### Elemental crystals: mean nearest-neighbour distance, Poisson's ratio, bulk modulus and maximum zone-centre phonon frequency without LO shift

For 11 elemental crystals, the mean nearest-neighbour distance, Poisson's ratio, bulk modulus and maximum zone-centre phonon frequency without LO shift were calculated with SevenNet-0 using SevenNet, and the results are collected in the following table.

\begin{tabular}{lrrrrr}
\hline
crystal & structure & mean nearest-neighbour distance (Å) & Poisson's ratio & bulk modulus (GPa) & max. phonon at Γ, no LO shift (cm⁻¹) \\
\hline
Pd & hcp & 2.796 & 0.38 & 163 & 167 \\
Ni & hcp & 2.477 & 0.33 & 216 & 324 \\
Fe & hcp & 2.411 & 0.32 & 172 & 217 \\
Pt & hcp & 2.807 & 0.41 & 251 & 121 \\
Ti & hcp & 2.893 & 0.46 & 99 & 82 \\
Sn & diamond & 2.876 & 0.35 & 37 & 155 \\
Ge & diamond & 2.490 & 0.38 & 43 & 200 \\
C & diamond & 1.546 & 0.22 & 392 & 1102 \\
Co & hcp & 2.469 & 0.17 & 77 & 265 \\
Al & hcp & 2.846 & 0.37 & 77 & 230 \\
Si & diamond & 2.366 & 0.28 & 98 & 417 \\
\hline
\end{tabular}

In general, the Poisson's ratio is lower where the maximum zone-centre phonon frequency without LO shift is higher, with some exceptions. The comparison of Ge with Sn runs against this pattern. Although Ge has a higher maximum zone-centre phonon frequency without LO shift (200 cm⁻¹ versus 155 cm⁻¹), its Poisson's ratio of 0.38 is higher than that of Sn (0.35). Likewise, Si has a higher maximum zone-centre phonon frequency without LO shift than Co (417 cm⁻¹ and 265 cm⁻¹, respectively), and yet its Poisson's ratio is higher, with 0.28 compared with 0.17. The Poisson's ratio ranges from 0.17 for Co to 0.46 for Ti.